Calculated density, formation energy and volume per atom for crystals that contain arsenic

The table below lists the density, formation energy and volume per atom of 7 crystals that contain arsenic, all calculated with SevenNet-l3i5 in SevenNet.

| crystal | density (g/cm³) | formation energy (eV/atom) | volume per atom (Å³) |
|---|---|---|---|
| Cd6Sb3As (R-3m) | 5.93 | 0.03 | 31.222 |
| CuAsTe (Pnma) | 5.75 | −0.04 | 25.605 |
| ZnGeAs2 (P-4m2) | 5.06 | −0.16 | 23.604 |
| Ga3SbAs2 (Imm2) | 5.19 | −0.26 | 25.625 |
| Al4As3N (Amm2) | 3.68 | −0.48 | 19.532 |
| EuCd2As2 (P-3m1) | 6.77 | −0.64 | 25.826 |
| BaZn2As2 (I4/mmm) | 5.80 | −0.67 | 23.940 |

On the whole, the volume per atom goes up with the density: where the density is higher, the volume per atom tends to be larger too. BaZn2As2 and Ga3SbAs2 go against this. Although BaZn2As2 has the higher density of the two, 5.80 g/cm³ against 5.19 g/cm³, its volume per atom is smaller, 23.940 Å³ against 25.625 Å³. A crystal's density is its mean atomic mass divided by its volume per atom. In practice we take the mass in u and the volume in Å³, and then multiply by 1.6605 to express the density in g/cm³. EuCd2As2 has the highest density here, 6.77 g/cm³, while Al4As3N has the lowest density, 3.68 g/cm³.